The 8 point defects in crystals that contain antimony considered here were each calculated with r2SCAN+rVV10, using VASP 6.6.1, and their maximum gap near the Fermi level and maximum shift of a host atom are collected in the table.

```
crystal,crystal structure,defect,max. gap near the Fermi level (eV),max. shift of a host atom (Å)
SnSb2Te4,R-3m,"O interstitial, cell of 29 atoms",0.37,0.56
GeSb2Te4,R3m,"Sb vacancy (site 2 of 2), cell of 27 atoms",0.38,0.43
GeBi3SbTe7,P3m1,"Te vacancy (site 3 of 7), cell of 35 atoms",0.23,0.33
Ge2Sb2Te5,P-3m1,"Ge vacancy, cell of 35 atoms",0.49,0.30
ScGe2SbTe5,P3m1,"Sb-on-Sc antisite, cell of 36 atoms",0.56,0.28
Al4Sb2AsP,R3m,"Sb-on-P antisite, cell of 32 atoms",0.61,0.26
GeBiSbTe4,R3m,"Bi vacancy, cell of 27 atoms",0.77,0.26
GeBiSb3Te7,P3m1,"Sb vacancy (site 3 of 3), cell of 35 atoms",0.53,0.21
```

On the whole, a larger maximum shift of a host atom is accompanied by a smaller maximum gap near the Fermi level. An exception is the Sb-on-P antisite in Al4Sb2AsP. Its maximum shift of a host atom (0.26 Å) is larger than that of the Sb vacancy in GeBiSb3Te7 (0.21 Å), yet its maximum gap near the Fermi level, 0.61 eV, is larger than the 0.53 eV of the Sb vacancy in GeBiSb3Te7. Averaged over the 3 crystals that contain bismuth, the maximum shift of a host atom is 0.27 Å. The remaining crystals average 0.37 Å. The O interstitial in SnSb2Te4 shows the largest maximum shift of a host atom in the set, 0.56 Å, while the smallest maximum shift of a host atom, 0.21 Å, is found for the Sb vacancy in GeBiSb3Te7.